Poisson's ratio and Debye temperature of crystals of space group R32

For 6 crystals of space group R32, the Poisson's ratio and Debye temperature given here were calculated with r2SCAN, using VASP.

| crystal | Poisson's ratio | elastic Debye temperature (K) |
|---|---|---|
| TaV2N3 | 0.21 | 805 |
| Mo3PC2 | 0.24 | 694 |
| Ta2VN3 | 0.22 | 680 |
| Mo3P2C | 0.26 | 610 |
| TaW2N3 | 0.28 | 544 |
| W3P2N | 0.33 | 408 |

The highest Poisson's ratio in the table belongs to W3P2N (0.33), the lowest to TaV2N3 (0.21). Crystals with a higher Debye temperature tend, on the whole, to have a lower Poisson's ratio. One departure from this pattern concerns Mo3PC2 and Ta2VN3. The Debye temperature of Mo3PC2 is higher (694 K against 680 K), while its Poisson's ratio is higher (0.24 against 0.22). Of the crystals listed, 3 contain tantalum. Their Poisson's ratio averages 0.24, while the remaining crystals average 0.28.